### Computed work function and net spin moment per atom for sheets that contain chromium

Listed below are work function and net spin moment per atom of 11 sheets that contain chromium. Every value was calculated with PBE using SIESTA 5.4.2.

```
crystal     work function (eV)  net moment per atom (μB)
VCrCl6                   5.892                      0.62
CrCo3S4Br4               5.684                      0.25
NbCrS4                   5.839                      0.00
CrPtSe4                  5.571                      0.39
Nb2CrS6                  5.654                      0.38
Cr3CoS4Br4               5.710                      0.75
CrPt3Se8                 5.599                      0.19
CrFeO4                   7.024                      0.74
Cr3PtSe8                 5.580                      0.58
V3CrCl4O4                5.423                      0.75
CrSe2                    5.641                      0.72
```

The net spin moment per atom does not follow the work function in any clear way across these crystals.